# Calculated elastic constant C33 and lattice parameter a for crystals of space group I-4m2 that contain selenium

For 7 crystals of space group I-4m2 that contain selenium, the elastic constant C33 and lattice parameter a given here were computed with PET-OMAD-S, using UPET.

| crystal | C33 (GPa) | a (Å) |
|---|---|---|
| BeCd2Se3 | 86 | 4.01 |
| Zn2CdSe2S | 86 | 4.00 |
| Zn2HgSe2S | 83 | 4.00 |
| Zn2CdSe3 | 79 | 4.07 |
| Mg2Zn2CdSe5 | 70 | 4.12 |
| Cd4HgSeS4 | 68 | 4.17 |
| MgHg2SeS2 | 60 | 4.18 |

The 3 crystals that contain mercury have a mean elastic constant C33 of 70 GPa, while the remaining ones average 80 GPa. Crystals with a higher elastic constant C33 tend to have a smaller lattice parameter a, though the trend is not strict. Among the crystals that break the pattern are BeCd2Se3 and Zn2HgSe2S, where a higher elastic constant C33 for BeCd2Se3 (86 GPa against 83 GPa) goes with a larger lattice parameter a (4.01 Å against 4.00 Å).